# Calculated density and volume per atom for crystals of two elements

Calculated here with r2SCAN0 in VASP 6.6.1: density and volume per atom of 8 crystals of two elements, one row per crystal.

```
crystal    structure  density (g/cm³)  volume per atom (Å³)
GaN      zinc blende            6.201                  11.2
KI       zinc blende            2.210                  62.4
ZrSe2      CdI2 type            5.383                  25.6
AgI      zinc blende            5.481                  35.6
SrCl2       fluorite            3.101                  28.3
BaTe       rock salt            4.991                  44.1
AgBr       rock salt            6.440                  24.2
CdTe     zinc blende            5.710                  34.9
```

As a rule, though with exceptions, the density is lower in crystals whose volume per atom is larger. An exception is AgI against SrCl2. Its volume per atom is larger (35.6 Å³ against 28.3 Å³), yet its density is higher (5.481 g/cm³ against 3.101 g/cm³). AgI is denser than SrCl2 even though its volume per atom is larger. The reason is that its atoms are heavier on average, 117 u against 53 u, and density is mean atomic mass over volume per atom. Also off the trend are CdTe and ZrSe2. The volume per atom of CdTe is larger (34.9 Å³ against 25.6 Å³), while its density is higher than that of ZrSe2 (5.710 g/cm³ against 5.383 g/cm³). For CdTe the volume per atom is larger, yet the density is higher than for ZrSe2. Mean atomic mass settles it: 120 u for CdTe against 83 u for ZrSe2, and density is mass over volume per atom. At the top of the range sits KI, with a volume per atom of 62.4 Å³. GaN is at the bottom with 11.2 Å³.